### Values of mean nearest-neighbour distance, formation energy and density of states near the Fermi level for crystals of three elements

The table lists the mean nearest-neighbour distance, formation energy and density of states near the Fermi level of 13 crystals of three elements, calculated with revTPSS in VASP.

```
crystal,mean nearest-neighbour distance (Å),formation energy (eV/atom),DOS within 0.2 eV of the Fermi level (states/eV per atom)
Ni6Cu2C (Fm-3m),1.999,0.03,1.0
HfTaC (P3m1),2.216,-0.69,0.9
TaNb3W4 (Cmmm),2.727,-0.02,0.7
NbVN2 (P4/mmm),2.153,-0.93,0.6
TiMoN2 (P4/mmm),2.139,-0.95,0.6
ScInO3 (cubic perovskite),2.187,-1.80,0.5
NbMoN2 (P-3m1),2.197,-0.71,0.4
Cu3SbS4 (P-43m),2.402,0.09,0.4
Ta2GaC (P6_3/mmc),2.326,-0.63,0.4
HfNbC2 (P4/mmm),2.263,-0.93,0.3
LaYSb2 (P4/mmm),3.166,-1.24,0.1
In5Sb4P (R3m),2.750,-0.03,0.0
Si4GeSn3 (P2),2.487,0.14,0.0
```

Although the mean nearest-neighbour distance of HfTaC (2.216 Å) is close to that of NbMoN2 (2.197 Å), their density of states near the Fermi level differs clearly: 0.9 states/eV per atom against 0.4 states/eV per atom. Crystals with a larger mean nearest-neighbour distance tend to have a lower density of states near the Fermi level. The tendency does not hold for TaNb3W4 and NbMoN2: the mean nearest-neighbour distance of TaNb3W4 is larger (2.727 Å against 2.197 Å), but its density of states near the Fermi level, 0.7 states/eV per atom, is higher than that of NbMoN2, 0.4 states/eV per atom. A further exception is HfTaC. Its mean nearest-neighbour distance of 2.216 Å is larger than that of NbVN2 (2.153 Å), yet its density of states near the Fermi level of 0.9 states/eV per atom is higher than the 0.6 states/eV per atom of NbVN2. Among the crystals, 3 contain antimony. Their mean density of states near the Fermi level is 0.2 states/eV per atom, that of the others 0.5 states/eV per atom.